The c-axis Drude plasma energy, density, density of states near the Fermi level and product of resistivity and mean free path of 6 crystals that contain lithium were calculated with PBEsol, using the unnamed plane-wave code, and are collected in the table.

```
crystal	structure	c-axis Drude plasma energy (eV)	density (g/cm³)	DOS within 0.2 eV of the Fermi level (states/eV per atom)	resistivity × mean free path (×10⁻¹⁶ Ω m²)
BaLi5	P6/mmm	4.7	1.694	0.84	18.72
LiO	P4_2/mmc	10.1	1.838	0.43	12.09
LiTiO2	P-3m1	1.2	3.986	0.34	11.19
LiTi2	I4/mmm	3.7	3.202	0.78	14.49
Na2Li	I4/mcm	5.7	0.923	0.49	14.23
LiZnSb	P4/nmm	0.8	5.346	0.08	101.10
```

The extremes of density are LiZnSb with 5.346 g/cm³ and Na2Li with 0.923 g/cm³. The density tends to fall as the c-axis Drude plasma energy rises. The tendency does not hold for LiO and BaLi5. Although LiO has the higher c-axis Drude plasma energy of the two (10.1 eV, 4.7 eV), its density of 1.838 g/cm³ is higher than the 1.694 g/cm³ of BaLi5.